Calculations with PBE in the unnamed code have given us the mean nearest-neighbour distances of 13 crystals that contain cobalt, which are set out in the table below. Unlike the other columns, the mean atomic mass was not calculated but taken from the formula of each crystal.

| crystal | structure | mean atomic mass (u) | mean nearest-neighbour distance (Å) |
|---|---|---|---|
| CoB | Pnma | 34.9 | 1.961 |
| ZnCoNiO4 | Imma | 35.3 | 1.924 |
| TaCo2O4 | Imma | 51.8 | 1.995 |
| Ce2ZrCoO6 | Fm-3m | 52.6 | 2.116 |
| Fe4Co | I4/m | 56.5 | 2.459 |
| TaNbAl4Co6 | Pmm2 | 61.3 | 2.541 |
| Co9Rh | Amm2 | 63.3 | 2.474 |
| NbCo2Ni | Pmm2 | 67.4 | 2.464 |
| CoCuSbP | P3m1 | 68.8 | 2.377 |
| FeCo2Pd | P4mm | 70.0 | 2.505 |
| Co2PdPt | Pmmm | 104.8 | 2.653 |
| CoW2Si | F-43m | 113.7 | 2.625 |
| In6Co2CuAu3 | P2/m | 121.8 | 2.763 |

As the mean atomic mass becomes higher, the mean nearest-neighbour distance generally becomes larger as well, though a few crystals may depart from this pattern. This tendency does not hold everywhere. CoCuSbP has a higher mean atomic mass than TaNbAl4Co6 (68.8 u against 61.3 u), yet its mean nearest-neighbour distance of 2.377 Å is smaller than the 2.541 Å of TaNbAl4Co6.